## Calculated minimum direct gaps of crystals that contain yttrium

The following table holds calculated values. It gives the minimum direct gaps for 9 crystals that contain yttrium. The calculations used LAK in VASP 6.6.1. The crystal structures had been relaxed beforehand with a different method, PBEsol. Unlike the other columns, the mean atomic mass does not come from the calculations. It is read off the formula.

```
crystal               minimum direct gap (eV)  mean atomic mass (u)
Y2O3 (Pbcn)                              5.04                  45.2
Y2O3 (Ia-3)                              4.86                  45.2
Y3Sc2In3O12 (R3)                         3.99                  44.7
YNbO4 (Pmn2_1)                           3.24                  41.0
Y2AgAuO4 (P-6m2)                         3.14                  68.3
Y3ScGa4In4N12 (P3m1)                     2.20                  50.7
YSc2InN4 (R-3m)                          2.16                  43.7
Y2Sc2AlN5 (R-3m)                         1.78                  36.5
YIn3N4 (C2/m)                            1.41                  61.2
```

No crystal in the table has a minimum direct gap above that of Y2O3 (Pbcn), which is 5.04 eV. None has a minimum direct gap below that of YIn3N4, which is 1.41 eV. No clear link between the minimum direct gap and the mean atomic mass appears in this table.